The following table gives calculated density of states near the Fermi level, degree of spin polarisation near the Fermi level and maximum atomic spin moment for 12 crystals of space group P2/m that contain nickel. The calculations used PBEsol as implemented in FLEUR. Unlike the other columns, the mean atomic mass derives from the formula rather than from the calculations.

\begin{tabular}{lrrrr}
\hline
crystal & DOS within 0.2 eV of the Fermi level (states/eV per atom) & mean atomic mass (u) & degree of spin polarisation (\%) & max. spin moment of an atom (μB) \\
\hline
Fe3NiPt3Ir & 0.8 & 125.46 & 24.54 & 3.0 \\
MnFe3NiPt3 & 0.8 & 108.30 & 26.49 & 3.3 \\
MnFeCoNi & 1.4 & 57.10 & 42.89 & 1.9 \\
Fe3CoNiPt3 & 0.7 & 108.80 & 43.11 & 2.8 \\
NiCu & 1.0 & 61.12 & 45.36 & 0.4 \\
FeCoNiPt & 0.9 & 92.14 & 54.69 & 2.9 \\
FeNiPt2 & 0.9 & 126.17 & 59.39 & 3.0 \\
FeNi2 & 0.9 & 57.74 & 62.70 & 2.6 \\
FeCoNiPd & 0.9 & 69.97 & 67.61 & 2.8 \\
FeNi3 & 1.1 & 57.98 & 68.75 & 2.6 \\
FeNiPd2 & 1.0 & 81.84 & 69.69 & 3.0 \\
CoNi & 1.1 & 58.81 & 72.04 & 1.7 \\
\hline
\end{tabular}

Among the crystals listed, MnFe3NiPt3 has the largest maximum atomic spin moment, at 3.3 μB, and NiCu the smallest maximum atomic spin moment, at 0.4 μB. The mean atomic mass and the maximum atomic spin moment tend to rise together in this table. Take Fe3CoNiPt3 and FeNiPd2. The mean atomic mass of Fe3CoNiPt3 is higher, 108.80 u against 81.84 u, but its maximum atomic spin moment, 2.8 μB, is smaller than that of FeNiPd2, 3.0 μB. Averaged over the 5 crystals that contain platinum, the maximum atomic spin moment is 3.0 μB, compared with 2.1 μB for the remaining entries.